Table of lattice parameter a, maximum zone-centre phonon frequency without LO shift, elastic constant C12 and elastic constant C44 for crystals of the CsCl type

Listed here are 10 crystals of the CsCl type with their lattice parameter a, maximum zone-centre phonon frequency without LO shift, elastic constant C12 and elastic constant C44, all calculated with PBEsol using CP2K 2026.2.

| crystal | a (Å) | max. phonon at Γ, no LO shift (cm⁻¹) | C12 (GPa) | C44 (GPa) |
|---|---|---|---|---|
| ZnAg | 3.1232 | 166.2 | 112.28 | 67.7 |
| TiZn | 3.1054 | 235.2 | 116.51 | 105.3 |
| MnAu | 3.1698 | 177.8 | 125.42 | 77.2 |
| TiRu | 3.0528 | 230.5 | 127.72 | 95.3 |
| RuGe | 3.0219 | 164.7 | 128.97 | 53.9 |
| ZnCu | 2.9180 | 217.4 | 135.74 | 97.5 |
| RuSi | 2.9224 | 239.2 | 144.11 | 86.5 |
| ZnAu | 3.1292 | 146.4 | 144.16 | 58.8 |
| AlNi | 2.8704 | 298.6 | 145.89 | 128.8 |
| AlPd | 3.0543 | 239.4 | 151.88 | 90.2 |

The highest elastic constant C44 in the table belongs to AlNi, at 128.8 GPa, and the lowest to RuGe, at 53.9 GPa. Where the elastic constant C44 is higher, the maximum zone-centre phonon frequency without LO shift is generally higher too. ZnCu is an exception: its elastic constant C44 is higher than that of RuSi (97.5 GPa against 86.5 GPa), yet its maximum zone-centre phonon frequency without LO shift is lower (217.4 cm⁻¹ against 239.2 cm⁻¹). In the series ZnCu 97.5 GPa, ZnAg 67.7 GPa, ZnAu 58.8 GPa, the elastic constant C44 falls at each step down the group.